Using r2SCAN in GPAW, we computed the density of states near the Fermi level, formation energy and lattice parameter a of 7 crystals with the rock-salt structure that contain selenium. The table summarizes these results.

```
crystal  DOS within 0.2 eV of the Fermi level (states/eV per atom)  formation energy (eV/atom)   a (Å)
LaSe                                                         0.590                     -2.2565  6.1041
YSe                                                          0.485                     -2.0306  5.7556
CdSe                                                         0.187                     -0.6498  5.6797
GaSe                                                         0.407                     -0.4168  5.4573
ZnSe                                                         0.261                     -0.5267  5.3178
FeSe                                                         1.502                     -0.0478  5.2552
CuSe                                                         0.513                     -0.1175  5.1144
```

Among these crystals, the lattice parameter a is largest for LaSe (6.1041 Å). It is smallest for CuSe (5.1144 Å). We observe an inverse trend between the formation energy and the lattice parameter a. Exceptions may occur. An exception appears for GaSe and ZnSe. Their formation energies are -0.4168 eV/atom and -0.5267 eV/atom, so the formation energy of GaSe is higher. Their lattice parameters a are 5.4573 Å and 5.3178 Å, so the lattice parameter a of GaSe is larger.